# The calculated elastic constant C11, elastic constant C12, elastic constant C44 and Debye temperature of a set of crystals that contain thorium

The table brings together 17 crystals that contain thorium and their elastic constant C11, elastic constant C12, elastic constant C44 and Debye temperature, every figure the result of a calculation with PBEsol, run in VASP.

```
crystal     structure  C11 (GPa)  C12 (GPa)  C44 (GPa)  elastic Debye temperature (K)
ThCs2F6         P-62m      66.72      36.75      13.51                            217
ThAl2          P6/mmm     192.47      49.32      82.45                            347
ThZn2          P6/mmm     165.46      51.49      42.02                            244
ThPb3      Cu3Au type      85.30      58.38      33.62                            150
ThAl8Cu4       I4/mmm     198.45      68.89      53.86                            411
ThTeO          P4/nmm     189.38      81.24      77.71                            302
ThAl8Pd4       I4/mmm     259.59      82.22      64.40                            432
ThSeO          P4/nmm     229.44      89.39      70.89                            329
ThC         rock salt     239.08      93.29      78.38                            331
ThCu2          P6/mmm     178.15      94.96      36.39                            236
ThNi2Si2       I4/mmm     275.14     103.36      85.89                            406
ThN         rock salt     367.11     106.51      74.97                            360
ThNi2     cubic Laves     193.11     121.39      53.70                            258
ThCo2     cubic Laves     202.96     142.35      51.55                            245
ThRh3      Cu3Au type     293.80     145.94      96.59                            331
Th2ZrO6         P-3m1     329.12     147.85     122.13                            458
ThPt3      Cu3Au type     280.16     162.63      52.95                            220
```

For elastic constant C12, ThPt3 sits at the upper end of the table with 162.63 GPa and ThCs2F6 at the lower end with 36.75 GPa. The elastic constant C12 and the elastic constant C11 move together for most of these crystals, a higher elastic constant C12 generally coming with a higher elastic constant C11. The trend is not without exceptions. The elastic constant C12 of ThNi2 is higher than that of ThAl8Pd4, 121.39 GPa compared with 82.22 GPa, but the elastic constant C11 of ThNi2 is lower: 193.11 GPa against 259.59 GPa.